The following table collects calculated band gap, elastic constant C12 and elastic constant C11 for 11 crystals that contain potassium. We obtain them with PBEsol in VASP.

\begin{tabular}{lrrrr}
\hline
crystal & structure & band gap (eV) & C12 (GPa) & C11 (GPa) \\
\hline
KTlI2 & P-3m1 & 2.79 & 12 & 18.3 \\
K2PtI4 & P4/mmm & 1.12 & 4 & 23.6 \\
KNa2Bi & Heusler & 0.00 & 13 & 28.6 \\
KNaH2 & P4/mmm & 2.32 & 10 & 35.7 \\
KNaCl2 & P4/mmm & 4.68 & 20 & 35.8 \\
K3SbS4 & I-43m & 2.15 & 6 & 39.7 \\
K2IBrO6 & R3m & 2.80 & 16 & 50.1 \\
KMgCl3 & cubic perovskite & 4.37 & 19 & 66.6 \\
KF & rock salt & 6.13 & 15 & 71.9 \\
KSnF3 & cubic perovskite & 1.49 & 22 & 96.2 \\
KPtF3 & cubic perovskite & 0.00 & 57 & 135.3 \\
\hline
\end{tabular}

The elastic constant C12 and the elastic constant C11 tend to rise together: a higher elastic constant C12 usually comes with a higher elastic constant C11. KNa2Bi runs against this tendency: its elastic constant C12 is higher than that of K3SbS4 (13 GPa against 6 GPa), yet its elastic constant C11 is lower (28.6 GPa against 39.7 GPa). The mean elastic constant C11 is 101.1 GPa among the 3 crystals that contain fluorine, compared with 37.3 GPa among the others.